# Computed effective electron mass and effective hole mass of crystals that contain silicon

I calculated the effective electron mass and effective hole mass of 9 crystals that contain silicon with PBE in GPAW. The results are in the table. For completeness: the mean atomic mass is derived from the formula alone.

| crystal | mean atomic mass (u) | electron mass (mₑ) | hole mass (mₑ) |
|---|---|---|---|
| Si3GeC2 (C222_1) | 30.15 | 0.24 | 0.4 |
| Mg2SiSnN4 (I-4) | 31.43 | 0.25 | 1.1 |
| Si7GeSn2 (Cm) | 50.66 | 0.27 | 0.2 |
| Si13Ge3 (Cm) | 36.44 | 0.27 | 0.2 |
| SiGeO4 (Pmmm) | 27.45 | 0.32 | 1.3 |
| HfTiSi8C10 (Cm) | 28.56 | 0.38 | 0.8 |
| HfSiO4 (Pmmm) | 45.10 | 0.47 | 2.5 |
| Si2GeSnO8 (R3m) | 31.29 | 0.51 | 2.5 |
| SiAs2O7 (P6_3/m) | 28.99 | 0.60 | 2.6 |

In most cases, the crystal with the larger effective hole mass also has the larger effective electron mass. An exception is Si3GeC2: its effective hole mass is larger than that of Si7GeSn2 (0.4 mₑ against 0.2 mₑ), yet its effective electron mass is smaller (0.24 mₑ against 0.27 mₑ). The effective electron mass ranges from 0.24 mₑ for Si3GeC2 to 0.60 mₑ for SiAs2O7. Whether each of these crystals can actually be made is not something these calculations show. Some are known only on paper.